# Computed density, mean nearest-neighbour distance and formation energy for crystals that contain platinum

What follows is a table of 10 crystals that contain platinum with their density, mean nearest-neighbour distance and formation energy, each value calculated with rVV10 in the unnamed code.

```
crystal      structure  density (g/cm³)  mean nearest-neighbour distance (Å)  formation energy (eV/atom)
HfPtTe4           P2/m              8.2                               2.8129                       -0.45
Pt2Re2Te7Se       P3m1              9.1                               2.7269                        0.09
PtMo3Te5Se3         Pm              7.5                               2.6668                       -0.19
HfPtSe4           P2/m              7.9                               2.6183                       -0.73
TaPtSe4           P2/m              8.2                               2.6007                       -0.43
PtWSe4            P3m1              8.5                               2.5744                       -0.22
Pt3SnSe4S4        P2/m              7.3                               2.5243                       -0.38
ZrPtS4            P2/m              5.4                               2.4891                       -0.99
HfPtS4            P2/m              6.6                               2.4819                       -1.00
PtReW2S8          P3m1              7.4                               2.4461                       -0.49
```

The mean nearest-neighbour distance follows the density fairly well, in the sense that crystals whose density is higher mostly have a larger mean nearest-neighbour distance too. An example that does not follow the pattern is PtWSe4, whose density of 8.5 g/cm³ exceeds the 7.5 g/cm³ of PtMo3Te5Se3, while the mean nearest-neighbour distance of PtWSe4 (2.5744 Å) is smaller than that of PtMo3Te5Se3 (2.6668 Å). PtReW2S8 is likewise out of line when set next to ZrPtS4. It has the higher density of the two (7.4 g/cm³, against 5.4 g/cm³ for ZrPtS4), while its mean nearest-neighbour distance of 2.4461 Å is smaller than the 2.4891 Å found for ZrPtS4. Pt2Re2Te7Se comes out with the highest density in the table (9.1 g/cm³), and ZrPtS4 with the lowest density (5.4 g/cm³).